Calculated electron affinity, minimum direct gap and ionisation energy of films that contain copper

The following table reports calculated electron affinity, minimum direct gap and ionisation energy for 9 films that contain copper, obtained with r2SCAN in the unnamed code. Prior to these calculations, the crystal structures were relaxed with PBEsol.

| crystal | crystal structure | film | electron affinity (eV) | minimum direct gap (eV) | ionisation energy (eV) |
|---|---|---|---|---|---|
| InCuSe2(11-20) | R3m | 4.1 Å | 3.9 | 1.532 | 5.4 |
| In2CuAgS4(100) | I-4 | 5.6 Å | 4.2 | 1.144 | 5.2 |
| InCuO2(11-20) | R3m | 3.4 Å | 4.2 | 1.105 | 5.1 |
| GaCuSe2(110) | I-42d | 17.7 Å | 4.1 | 1.071 | 5.2 |
| TiCdCu2S4(100) | I-42m | 13.6 Å | 5.7 | 0.923 | 6.4 |
| Cu2O(111) | Pn-3m | 9.8 Å | 4.1 | 0.761 | 4.8 |
| CuBiS2(100) | Pnma | 15.4 Å | 4.2 | 0.654 | 4.5 |
| AlIn2Cu3O6(010) | C2/m | 14.2 Å | 3.6 | 0.506 | 4.0 |
| Hf2CoCuGe2(11-20) | R3m | 4.1 Å | 3.8 | 0.224 | 4.1 |

The largest minimum direct gap in the table belongs to InCuSe2(11-20) (1.532 eV) and the smallest minimum direct gap to Hf2CoCuGe2(11-20) (0.224 eV). In general, the ionisation energy increases with the minimum direct gap, so that a larger minimum direct gap mostly goes along with a higher ionisation energy. For In2CuAgS4(100) and TiCdCu2S4(100) the trend is reversed: In2CuAgS4(100) has the larger minimum direct gap of the two (1.144 eV against 0.923 eV), while its ionisation energy is lower (5.2 eV against 6.4 eV). Separating the 4 crystals that contain indium from the rest gives mean values of the minimum direct gap of 1.072 eV and 0.727 eV, respectively.